Table of band gap, elastic constant C33 and Young's modulus for crystals of space group R-3m that contain aluminium

The table lists band gap, elastic constant C33 and Young's modulus for 12 crystals of space group R-3m that contain aluminium. All values are calculated with r2SCAN in the unnamed code.

| crystal | band gap (eV) | C33 (GPa) | Young's modulus (GPa) |
|---|---|---|---|
| HfZn3Al3 | 0.000 | 155 | 137.6 |
| AlAg | 0.000 | 202 | 77.6 |
| Ti3AlN4 | 0.000 | 567 | 485.6 |
| AlAu | 0.000 | 241 | 55.5 |
| ZrAlC2 | 0.000 | 323 | 215.0 |
| AlPd | 0.000 | 333 | 155.1 |
| AlFeAu2O4 | 0.000 | 490 | 167.2 |
| AlInAu2O4 | 0.317 | 439 | 130.6 |
| AlGaAu2O4 | 0.543 | 490 | 181.8 |
| AlIn3N4 | 1.283 | 427 | 289.9 |
| Ga3AlN4 | 1.942 | 594 | 425.4 |
| InAlN2 | 2.487 | 503 | 348.1 |

- Elastic constant C33 is highest for Ga3AlN4 (594 GPa) and lowest for HfZn3Al3 (155 GPa).
- On the whole, the higher the elastic constant C33, the higher the Young's modulus.
- AlInAu2O4 and ZrAlC2 go against this. AlInAu2O4 has the higher elastic constant C33 (439 GPa against 323 GPa) but a lower Young's modulus (130.6 GPa against 215.0 GPa).